Values: Grüneisen parameter, Poisson's ratio and formation energy of 8 crystals that contain arsenic, obtained from PET-OMAD-S calculations run in UPET.

| crystal | structure | Grüneisen parameter at 300 K | Poisson's ratio | formation energy (eV/atom) |
|---|---|---|---|---|
| Al4SbAs2P | P-42m | 0.40 | 0.2742 | -0.3540 |
| Al4SbAs3 | P3m1 | 0.45 | 0.2831 | -0.3250 |
| Al2SbAs | P3m1 | 0.47 | 0.2800 | -0.2373 |
| In3AsP2 | Imm2 | 0.56 | 0.2925 | -0.1998 |
| In4AsP3 | R3m | 0.58 | 0.2934 | -0.1975 |
| Al3As2N | Cmc2_1 | 0.66 | 0.2897 | -0.6642 |
| Cu3AsSe4 | P-43m | 0.99 | 0.3795 | -0.1229 |
| Li4ZnCd3As4 | P-43m | 1.23 | 0.2386 | -0.4734 |

Of all entries, Cu3AsSe4 has the highest formation energy, at -0.1229 eV/atom, while Al3As2N has the lowest, at -0.6642 eV/atom. The Poisson's ratio mostly rises with the formation energy: a higher formation energy tends to come with a higher Poisson's ratio. Compare Al4SbAs2P and Al3As2N: the formation energy is -0.3540 eV/atom against -0.6642 eV/atom, so higher for Al4SbAs2P, but the Poisson's ratio of Al4SbAs2P, 0.2742, is lower than the 0.2897 of Al3As2N.